# Results for point defects in crystals that contain phosphorus: defect formation energy, outward shift of the neighbours and maximum shift of a host atom

Below you find the defect formation energy, outward shift of the neighbours and maximum shift of a host atom for 18 point defects in crystals that contain phosphorus. The numbers are calculated values. We used PET-OMat-S in UPET 0.3.1.

| crystal | crystal structure | defect | defect formation energy (eV) | mean outward shift of neighbours (Å) | max. shift of a host atom (Å) |
|---|---|---|---|---|---|
| Al4Ga2PN5 | P3m1 | P-on-Al antisite (site 4 of 4), cell of 36 atoms | 5.49 | 0.10 | 0.54 |
| Al5In3P8 | Cm | In-on-P antisite (site 6 of 8), cell of 32 atoms | 3.41 | 0.22 | 0.30 |
| Ga5InP6 | Cm | In-on-P antisite (site 1 of 4), cell of 36 atoms | 2.99 | 0.20 | 0.26 |
| Al5GaAs2P4 | Cm | Ga-on-As antisite (next to 2 Al and 2 Ga), cell of 36 atoms | 2.62 | 0.04 | 0.10 |
| GaIn4P5 | R3m | In-on-P antisite (site 1 of 5), cell of 30 atoms | 2.59 | 0.20 | 0.26 |
| Ga2InP3 | I-4m2 | P-on-Ga antisite, cell of 30 atoms | 2.52 | -0.04 | 0.08 |
| Al2Ga3InP6 | R3 | Ga-on-P antisite (site 3 of 4), cell of 24 atoms | 2.46 | 0.10 | 0.16 |
| GaIn6P7 | R3m | P vacancy (site 2 of 7), cell of 41 atoms | 2.08 | -0.19 | 0.22 |
| In2AsP | P-4m2 | In-on-P antisite, cell of 32 atoms | 2.03 | 0.20 | 0.21 |
| In4AsP3 | R3m | As-on-In antisite (site 2 of 4), +1% biaxial strain in the (0001) plane, cell of 32 atoms | 1.61 | -0.04 | 0.10 |
| Fe3P | I-4 | Fe-on-P antisite, cell of 32 atoms | 1.41 | 0.02 | 0.06 |
| In4SbAsP2 | Amm2 | As-on-In antisite (next to 2 P and 2 Sb), cell of 32 atoms | 1.06 | -0.06 | 0.11 |
| ZnGeP2 | I-42d | P-on-Ge antisite, cell of 32 atoms | 0.89 | -0.10 | 0.11 |
| Al2Ga3As3P2 | R3m | As-on-P antisite (next to 3 Al and 1 Ga), cell of 30 atoms | 0.22 | 0.07 | 0.07 |
| GaIn3As3P | Pmm2 | Ga-on-In antisite (next to 3 As and 1 P), cell of 32 atoms | -0.17 | -0.14 | 0.14 |
| Al3As2P | P3m1 | P-on-As antisite (site 1 of 2), cell of 54 atoms | -0.29 | -0.06 | 0.06 |
| GaAlP2 | P-4m2 | Al-on-Ga antisite (site 1 of 2), cell of 24 atoms | -0.41 | 0.00 | 0.00 |
| GaIn2P3 | I-4m2 | Ga-on-In antisite, −1% biaxial strain in the (001) plane, cell of 30 atoms | -0.43 | -0.14 | 0.15 |

The outward shift of the neighbours spans a range from -0.19 Å for the P vacancy in GaIn6P7 to 0.22 Å for the In-on-P antisite in Al5In3P8. Crystals with a larger outward shift of the neighbours tend to have a higher defect formation energy as well. The tendency does not always hold. For the Al-on-Ga antisite in GaAlP2 the outward shift of the neighbours is 0.00 Å, for the P vacancy in GaIn6P7 it is -0.19 Å. The defect formation energy of the Al-on-Ga antisite in GaAlP2 is -0.41 eV, which is lower than the 2.08 eV of the P vacancy in GaIn6P7.

Each defect is neutral. Its energy is counted for atoms exchanged with the pure elements.